I ran r2SCAN+rVV10 calculations in VASP on 8 sheets that contain iodine to get their ionisation energy, band gap and electron affinity. The table gives the results. The crystal structures were relaxed beforehand with r2SCAN+D3(BJ), not with the method used here.

```
crystal          form  ionisation energy (eV)  band gap (eV)  electron affinity (eV)
LaIO         2 layers                    6.83           3.83                     3.0
PbI2         3 layers                    6.54           2.74                     3.8
MgZnI4       2 layers                    6.54           2.45                     4.1
SnPbI6       2 layers                    6.40           1.05                     5.4
SbAsI6   single layer                    6.23           2.27                     4.0
ZrIN         2 layers                    6.15           1.71                     4.4
InTeI        2 layers                    6.09           1.53                     4.6
ThTe2I2      3 layers                    5.63           1.22                     4.4
```

On the whole, the electron affinity is smaller where the band gap is larger. Compare MgZnI4 with SbAsI6: the first has the larger band gap (2.45 eV against 2.27 eV) and still the larger electron affinity (4.1 eV against 4.0 eV).